The table below lists Fermi velocity, formation energy and lattice parameter a for 15 crystals of space group Pmm2, all calculated with LDA in SIESTA 5.4.2.

| crystal | mean Fermi velocity (×10⁵ m/s) | formation energy (eV/atom) | a (Å) |
|---|---|---|---|
| TaNbP2 | 3.5 | -1.070 | 3.27 |
| In3Sb | 8.9 | 0.037 | 3.16 |
| CsTiSeO | 2.0 | -1.771 | 3.50 |
| KInSeO | 3.4 | -1.217 | 3.54 |
| GeSiC2 | 7.4 | 0.659 | 2.57 |
| CoNiSiGe | 3.3 | -0.380 | 2.94 |
| CuIrMo2 | 4.1 | -0.059 | 2.69 |
| Mg2ScTa | 3.1 | 0.258 | 2.85 |
| RbTiSeO | 2.1 | -1.748 | 3.47 |
| KTiSeO | 2.1 | -1.768 | 3.46 |
| TaSiC2 | 3.7 | 0.436 | 2.58 |
| AlBAsN | 8.4 | -0.510 | 2.71 |
| HfAlCoCu | 3.9 | -0.201 | 2.75 |
| SiSnC2 | 6.3 | 0.737 | 2.62 |
| InBAsN | 6.4 | -0.283 | 2.63 |

For most of these crystals, a larger lattice parameter a goes along with a lower Fermi velocity. The tendency does not hold for In3Sb compared with TaSiC2. Although the lattice parameter a of In3Sb is larger, at 3.16 Å against 2.58 Å, its Fermi velocity of 8.9 ×10⁵ m/s is higher than the 3.7 ×10⁵ m/s of TaSiC2.